Collected below are the effective hole mass and minimum direct gap of 7 crystals of four elements, obtained from PBEsol+D3(BJ) calculations carried out with GPAW. Geometries were taken from an earlier relaxation with PBE.

```
crystal	hole mass (mₑ)	minimum direct gap (eV)
Na5Sb5P6H2 (Cm)	0.704	0.72
Mg3Cd3Te5Se (P3m1)	0.279	1.03
Au2BiAsO8 (C2)	4.210	1.19
AlGa2AsP2 (P3m1)	0.200	1.19
Mg2Zn2TeSe3 (Cm)	0.319	1.31
Au2AsPO8 (C2)	2.533	1.66
Na2Pb2I3Cl3 (P-4m2)	0.637	2.08
```

In this set, knowing the effective hole mass of a crystal says little about its minimum direct gap. Within this set, Na2Pb2I3Cl3 shows the largest minimum direct gap and Na5Sb5P6H2 the smallest.